**Crystals that contain aluminium: static permittivity, mean nearest-neighbour distance and electronic permittivity**

Below you'll find 10 crystals that contain aluminium with their static permittivity, mean nearest-neighbour distance and electronic permittivity. These are calculated values. The method was PBE, run in the unnamed code.

| crystal | structure | static relative permittivity | mean nearest-neighbour distance (Å) | electronic relative permittivity |
|---|---|---|---|---|
| Al3As2P | Cmc2_1 | 11 | 2.42 | 9.0 |
| Sc2AlGaN4 | Cm | 64 | 2.12 | 8.7 |
| Al4AsP3 | I2_12_12_1 | 11 | 2.40 | 8.5 |
| ScAlGaN3 | C2/c | 61 | 2.08 | 7.9 |
| Y2Al2GaInN6 | P1 | 13 | 2.00 | 6.0 |
| ScAlGa4N6 | Cm | 11 | 1.96 | 5.9 |
| Al2BN3 | P3m1 | 11 | 1.73 | 4.8 |
| Al5BN6 | P31m | 9 | 1.77 | 4.7 |
| AlN | wurtzite | 9 | 1.90 | 4.5 |
| Al2GaInO6 | R3 | 14 | 1.93 | 4.1 |

Al3As2P has the largest mean nearest-neighbour distance in the table, at 2.42 Å. Al2BN3 has the smallest, at 1.73 Å. Crystals with a higher electronic permittivity mostly have a larger mean nearest-neighbour distance as well. It is a tendency, not a strict rule. Al2BN3 is one case that doesn't fit. Its electronic permittivity of 4.8 is higher than the 4.1 of Al2GaInO6. Its mean nearest-neighbour distance of 1.73 Å is smaller than the 1.93 Å of Al2GaInO6.